Here are 15 films with (001) faces that contain oxygen. For each one the table gives the mean nearest-neighbour distance, band gap and ionisation energy. These are calculated values, from r2SCAN+D3(BJ)-ATM runs in the unnamed plane-wave code.

```
crystal            crystal structure                     film  mean nearest-neighbour distance (Å)  band gap (eV)  ionisation energy (eV)
CaSO4(001)                      Cmcm                   10.5 Å                               1.6163            6.3                     7.5
TaAlO4(001)                     C2/m                    6.1 Å                               1.8592            4.9                     7.1
ZrSiO4(001)                        –   13 Å, O at the surface                               1.7282            4.6                     7.7
ThGeO4(001)                   I4_1/a                   14.3 Å                               1.8636            4.5                     7.0
LaScO3(001)                     Pnma                   11.3 Å                               2.1226            4.1                     5.8
SiO2(001)                   P4_2/mnm                    8.1 Å                               1.6850            3.5                     7.1
SiGeN2O(001)                    P2_1                    9.6 Å                               1.6912            3.2                     6.7
NbGaO4(001)                     P2/c                    9.9 Å                               1.8832            3.1                     7.2
ScVO4(001)                    I4_1/a                   13.2 Å                               1.7881            2.8                     8.1
Mg4Zn3O7(001)                   C2/m                   13.4 Å                               2.0409            2.2                     5.5
Zr5Si5S4O16(001)                   –   13 Å, S at the surface                               1.7907            1.7                     6.2
LaBiO4(001)                     C2/c                    4.1 Å                               2.1459            1.6                     6.1
Zr5Si5Se4O16(001)                  –  13 Å, Se at the surface                               1.8099            0.7                     5.0
Cs2O(001)                       Pnnm                   10.5 Å                               2.8193            0.7                     1.6
Mg4VO5(001)                     I4/m                    6.4 Å                               2.0836            0.4                     1.9
```

- Compare the ionisation energy with the band gap. In most cases the crystal whose ionisation energy is higher also has the larger band gap.
- ScVO4(001) and ThGeO4(001) break the pattern. With 8.1 eV against 7.0 eV, ScVO4(001) has the higher ionisation energy. Its band gap of 2.8 eV is smaller than the 4.5 eV of ThGeO4(001).
- The highest ionisation energy belongs to ScVO4(001), with 8.1 eV. The lowest ionisation energy belongs to Cs2O(001), with 1.6 eV.